**Films that contain sulfur: calculated electron affinity, surface energy and ionisation energy**

Below we give the electron affinity, surface energy and ionisation energy for 8 films that contain sulfur, as calculated with PBE in VASP.

| crystal | crystal structure | film | electron affinity (eV) | surface energy (J/m²) | ionisation energy (eV) |
|---|---|---|---|---|---|
| LaSO(110) | Cmce | 8.2 Å | 1.8 | 0.812 | 3.79 |
| NaS(10-10) | P-62m | 4.4 Å | 2.4 | 0.388 | 3.51 |
| K2TaAgS4(010) | Fddd | 6.8 Å | 2.6 | 0.149 | 4.96 |
| LaCuSO(100) | P4/nmm | 4.0 Å | 2.9 | 0.657 | 4.26 |
| MgZn3Te2S2(11-20) | P3m1 | 4.2 Å | 3.0 | 0.202 | 5.76 |
| Sn2SeS(11-20) | R-3m | 4.2 Å | 3.5 | 0.099 | 4.85 |
| Cd5Te2Se2S(11-20) | R3m | 4.5 Å | 3.7 | 0.169 | 5.66 |
| In2SeS2(100) | C2 | 4.9 Å | 5.3 | 0.256 | 6.01 |

The table spans ionisation energy values between 3.51 eV, for NaS(10-10), and 6.01 eV, for In2SeS2(100). The ionisation energy and the electron affinity follow a common trend: where the ionisation energy is higher, the electron affinity is usually larger too. The trend does not hold for LaSO(110) and NaS(10-10). Although the ionisation energy of LaSO(110) is higher (3.79 eV against 3.51 eV), its electron affinity is smaller (1.8 eV against 2.4 eV). The 3 crystals that contain selenium have a mean ionisation energy of 5.51 eV, and the remaining ones a mean ionisation energy of 4.46 eV.